Here we collect 16 films that contain germanium. For each one the table gives the surface energy and mean nearest-neighbour distance, calculated with CHGNet 0.3.0 using the chgnet package.

```
crystal	crystal structure	film	surface energy (J/m²)	mean nearest-neighbour distance (Å)
Ge2TeSe(010)	Cm	6.1 Å	0.183	2.6439
GeSnO4(001)	I4_1/a	8.0 Å	0.342	1.8566
GeSn3C2(11-20)	P3m1	5.7 Å	0.391	2.0841
Ni3IrSi2Ge2(100)	I4mm	4.6 Å	0.527	2.3939
GeSn2C(100)	Pmn2_1	5.8 Å	0.576	2.2853
NbGe2(0001)	P6_222	11.4 Å	0.702	2.6866
Co2SiGe(100)	P2_1	18.1 Å	0.744	2.3249
Pt2SiGe(100)	Pmn2_1	3.7 Å	0.767	2.4053
MnRh2Ge(110)	Heusler	4.3 Å	0.834	2.5155
PtGe2(100)	Pnnm	5.8 Å	0.863	2.4577
TiSiGe(010)	Fdd2	8.5 Å	0.872	2.6104
Mn2SiGe(100)	P2_1	4.6 Å	0.894	2.3781
CaMn2Ge2(100)	I4/mmm	5.9 Å	0.934	2.5752
Si4GeC3(010)	Cm	6.4 Å	1.156	1.9144
CoNiGe2(010)	Pmn2_1	15.8 Å	1.298	2.3495
HfFeGe(10-10)	P-62m	11.2 Å	1.389	2.5438
```

Sorting by surface energy does not bring any clear order into mean nearest-neighbour distance for this set. The highest surface energy in the table belongs to HfFeGe(10-10) (1.389 J/m²). The lowest surface energy belongs to Ge2TeSe(010) (0.183 J/m²).